Listed below are 7 crystals of space group F-43m with their density of states near the Fermi level, degree of spin polarisation near the Fermi level and net spin moment per atom, calculated in VASP 6.6.1 at the r2SCAN level. The structures used here come from a prior relaxation with PBE. The mean atomic mass follows from the chemical formula and is not a result of the calculations.

```
crystal     DOS within 0.2 eV of the Fermi level (states/eV per atom)  mean atomic mass (u)  degree of spin polarisation (%)  net moment per atom (μB)
BaSrHfRuO6                                                        0.3                 60.05                           100.00                     0.200
BaSrTiRuO6                                                        0.2                 46.99                           100.00                     0.200
BaSrMgReO6                                                        0.4                 53.15                            99.45                     0.100
SrDyCdSbO6                                                        0.6                 58.03                            91.41                     0.528
GaFeNiPt                                                          0.8                 94.84                            48.77                     0.881
GaNiPtRe                                                          0.8                127.43                            22.25                     0.460
MnAlNiSn                                                          0.4                 64.83                            11.58                     0.998
```

As a tendency, the crystals with the higher degrees of spin polarisation near the Fermi level have the smaller net spin moments per atom. BaSrHfRuO6 and BaSrMgReO6 depart from this tendency. The degree of spin polarisation near the Fermi level of BaSrHfRuO6 is higher (100.00 % against 99.45 %), but its net spin moment per atom is larger (0.200 μB against 0.100 μB). In the table, the net spin moment per atom of MnAlNiSn (0.998 μB) is the largest, and that of BaSrMgReO6 (0.100 μB) the smallest.